**Fermi velocity and density of states near the Fermi level for a set of crystals of space group R3m**

For 12 crystals of space group R3m, the table gives Fermi velocity and density of states near the Fermi level. The values come from WC calculations run in FLEUR MaX-R8.1. The calculations start from structures already relaxed with PBEsol. Unlike the other columns, the mean atomic mass needs no calculation beyond the formula.

```json
[
  {"crystal": "HgPbTeS", "mean Fermi velocity (×10⁵ m/s)": 4.954, "DOS within 0.2 eV of the Fermi level (states/eV per atom)": 0.245, "mean atomic mass (u)": 142},
  {"crystal": "YSbTeSe", "mean Fermi velocity (×10⁵ m/s)": 4.409, "DOS within 0.2 eV of the Fermi level (states/eV per atom)": 0.486, "mean atomic mass (u)": 104},
  {"crystal": "RuWC", "mean Fermi velocity (×10⁵ m/s)": 3.394, "DOS within 0.2 eV of the Fermi level (states/eV per atom)": 0.611, "mean atomic mass (u)": 99},
  {"crystal": "TiWC", "mean Fermi velocity (×10⁵ m/s)": 2.683, "DOS within 0.2 eV of the Fermi level (states/eV per atom)": 0.691, "mean atomic mass (u)": 81},
  {"crystal": "NiCuRu2", "mean Fermi velocity (×10⁵ m/s)": 3.330, "DOS within 0.2 eV of the Fermi level (states/eV per atom)": 1.127, "mean atomic mass (u)": 81},
  {"crystal": "ZrTaCN", "mean Fermi velocity (×10⁵ m/s)": 7.610, "DOS within 0.2 eV of the Fermi level (states/eV per atom)": 0.297, "mean atomic mass (u)": 75},
  {"crystal": "HfTiSiN", "mean Fermi velocity (×10⁵ m/s)": 4.676, "DOS within 0.2 eV of the Fermi level (states/eV per atom)": 0.549, "mean atomic mass (u)": 67},
  {"crystal": "TaVCN", "mean Fermi velocity (×10⁵ m/s)": 4.662, "DOS within 0.2 eV of the Fermi level (states/eV per atom)": 0.428, "mean atomic mass (u)": 64},
  {"crystal": "WSiC2", "mean Fermi velocity (×10⁵ m/s)": 3.424, "DOS within 0.2 eV of the Fermi level (states/eV per atom)": 0.393, "mean atomic mass (u)": 59},
  {"crystal": "Mn2NiCu", "mean Fermi velocity (×10⁵ m/s)": 2.435, "DOS within 0.2 eV of the Fermi level (states/eV per atom)": 1.228, "mean atomic mass (u)": 58},
  {"crystal": "MoSiC2", "mean Fermi velocity (×10⁵ m/s)": 3.118, "DOS within 0.2 eV of the Fermi level (states/eV per atom)": 0.394, "mean atomic mass (u)": 37},
  {"crystal": "NbSiC2", "mean Fermi velocity (×10⁵ m/s)": 3.381, "DOS within 0.2 eV of the Fermi level (states/eV per atom)": 0.462, "mean atomic mass (u)": 36}
]
```

- As a rule, the entries with a higher Fermi velocity are those with a lower density of states near the Fermi level.
- HfTiSiN and MoSiC2 go against this: HfTiSiN has the higher Fermi velocity of the two (4.676 ×10⁵ m/s against 3.118 ×10⁵ m/s), yet its density of states near the Fermi level is higher, 0.549 states/eV per atom against 0.394 states/eV per atom.
- The density of states near the Fermi level is highest for Mn2NiCu and lowest for HgPbTeS, at 1.228 states/eV per atom and 0.245 states/eV per atom respectively.